Crystals of space group P-6m2 that contain sulfur: formation energy, volume per atom, density of states near the Fermi level and density

The table we put together listed the formation energy, volume per atom, density of states near the Fermi level and density of 7 crystals of space group P-6m2 that contain sulfur, all calculated with PBEsol in SIESTA.

```
crystal    formation energy (eV/atom)  volume per atom (Å³)  DOS within 0.2 eV of the Fermi level (states/eV per atom)  density (g/cm³)
CsLi2CuS2                       -0.26                  21.9                                                      0.159            3.463
In6GeS                           0.08                  30.1                                                      0.392            5.480
In6SiS                           0.13                  29.6                                                      0.394            5.248
TaSbS2                          -0.88                  20.6                                                      0.300            7.410
In6CS                            0.48                  27.2                                                      0.527            5.597
Li6CS                           -0.30                  12.4                                                      0.111            1.440
Na4SrCS                          0.02                  23.2                                                      0.225            2.285
```

On the whole, formation energy and volume per atom moved together here. Where the formation energy was higher, the volume per atom was mostly larger. An exception we marked was In6CS. Its formation energy of 0.48 eV/atom was higher than the 0.08 eV/atom of In6GeS, but its volume per atom of 27.2 Å³ came out smaller than the 30.1 Å³ of In6GeS. Among the 3 crystals that contain indium, the average volume per atom was 29.0 Å³, against 19.5 Å³ among all the others.